For 9 crystals that contain germanium we have calculated the band gaps with WC, using SIESTA, and the results are collected in the following table. All crystal structures were first relaxed with a different method, namely PBEsol, and then used in these calculations. The mean atomic mass in the table is not a result of the calculations. It follows directly from the formula.

| crystal | structure | mean atomic mass (u) | band gap (eV) |
|---|---|---|---|
| TiGeO4 | Cmmm | 30.7 | 1.12 |
| Si3Ge | P-4m2 | 39.2 | 0.25 |
| Si4GeSn | Cm | 50.6 | 0.27 |
| Hf3Ge3N8 | P-6 | 61.8 | 1.47 |
| SiGe7 | P-43m | 67.1 | 0.22 |
| Ge5Sn | Imm2 | 80.3 | 0.00 |
| ScTaGe4 | F222 | 86.1 | 0.00 |
| Ta2NbGe6 | C222 | 99.0 | 0.00 |
| LuCdGe | P6_3mc | 120.0 | 0.00 |

A larger band gap mostly goes together with a lower mean atomic mass in this table, although some crystals depart from this. One departure from the rule is found in Hf3Ge3N8, whose band gap of 1.47 eV is larger than the 0.25 eV of Si3Ge, while its mean atomic mass of 61.8 u is higher than the 39.2 u of Si3Ge.